**Lattice parameter a, Drude plasma energy and lattice parameter b of crystals of space group Pmmm**

What follows are the calculated lattice parameter a, Drude plasma energy and lattice parameter b of 9 crystals of space group Pmmm. The method was PBE, and the program was VASP 6.6.1.

```
crystal  a (Å)  Drude plasma energy (eV)   b (Å)
PdRh      2.74                     5.661  3.8657
Co2NiPt   2.61                     5.963  3.6428
FeNi3     2.50                     5.758  3.5425
AgPd      2.85                     4.919  4.0276
CoNiW2    2.67                     5.429  3.7316
Ni3Pd     2.62                     6.074  3.5393
CoCuPt2   2.74                     6.129  3.6413
CoAgW2    2.72                     5.275  3.9667
NiIrW2    2.74                     5.409  3.9043
```

CoCuPt2 has the highest Drude plasma energy in the table. The lowest belongs to AgPd. Look down the table, and a pattern appears. A higher Drude plasma energy generally goes with a smaller lattice parameter b. Compare PdRh with CoNiW2. The Drude plasma energy is 5.661 eV for PdRh and 5.429 eV for CoNiW2. The lattice parameter b is 3.8657 Å for PdRh and 3.7316 Å for CoNiW2. So PdRh has the higher Drude plasma energy but the larger lattice parameter b. The 3 crystals that contain tungsten have a mean Drude plasma energy of 5.371 eV. The others average 5.751 eV.